This table holds calculated lattice parameter c, Drude plasma energy, electron mean free path at 300 K and lattice parameter b for 6 crystals of space group Pnnm. The calculations were done in the unnamed plane-wave code at the r2SCAN level.

```
crystal,c (Å),Drude plasma energy (eV),electron mean free path at 300 K (nm),b (Å)
Mo2C,3.02,6.12,3.7,5.24
W2C,3.02,6.39,3.8,5.27
PtGe2,2.95,4.33,6.8,6.23
PtSi2,2.82,4.05,7.6,6.05
Nb2C,3.08,3.81,8.1,5.53
Ta2C,3.06,3.32,12.3,5.51
```

Of the crystals in the table, Ta2C has the longest electron mean free path at 300 K (12.3 nm) and Mo2C the shortest (3.7 nm). There is a tendency for the Drude plasma energy to be lower when the electron mean free path at 300 K is longer. The tendency does not hold for W2C and Mo2C. With 3.8 nm against 3.7 nm, W2C has the longer electron mean free path at 300 K, but with 6.39 eV against 6.12 eV, its Drude plasma energy is higher.